Crystals of four elements and their longitudinal speed of sound and volume per atom

We worked through 18 crystals of four elements in MACE, computing the longitudinal speed of sound and volume per atom of each with MACE-MPA-0, and the results went into the table below.

\begin{tabular}{lrr}
\hline
crystal & longitudinal speed of sound (km/s) & volume per atom (Å³) \\
\hline
Bi4TeSeO4 (C2/m) & 3.6 & 19.816 \\
Ti2CoPdSi4 (Pm) & 6.0 & 14.586 \\
Sr2ScNbO6 (P4/mmm) & 7.3 & 13.820 \\
Sr3Ti2RuO9 (P4/mmm) & 7.2 & 12.383 \\
Ga10SbAsP8 (Pm) & 5.4 & 21.926 \\
SrHfAl2O6 (P4/mmm) & 7.0 & 10.292 \\
Al2Ga3AsP4 (Cm) & 6.3 & 21.348 \\
FeNi4Cu2Pt (P4mm) & 5.2 & 12.020 \\
ZrZnCu2Se4 (I-42m) & 3.6 & 23.910 \\
FeNiPdPt (P2/m) & 5.0 & 13.872 \\
TaVBe2C2 (P-6m2) & 8.1 & 8.484 \\
TaNbV2O10 (Pm) & 6.2 & 13.598 \\
BaHfSO2 (P4/mmm) & 5.0 & 18.304 \\
NdMn6Si5Ge (P6mm) & 5.8 & 13.822 \\
Si3GeSn2N8 (Cc) & 7.3 & 13.004 \\
Al6InSb5P2 (R3m) & 4.7 & 27.699 \\
SiGeSn2O8 (Immm) & 7.6 & 10.652 \\
Ti4Pt4Sn3Pb (P-43m) & 4.2 & 20.402 \\
\hline
\end{tabular}

- We saw longitudinal speed of sound run against volume per atom in the main, so that a larger volume per atom usually went with a lower longitudinal speed of sound.
- One exception was Al2Ga3AsP4 against FeNi4Cu2Pt. Al2Ga3AsP4 had the larger volume per atom (21.348 Å³ against 12.020 Å³), yet its longitudinal speed of sound was higher, 6.3 km/s against 5.2 km/s.
- When we split the table, the 3 crystals that contain strontium averaged a longitudinal speed of sound of 7.2 km/s and the rest one of 5.6 km/s.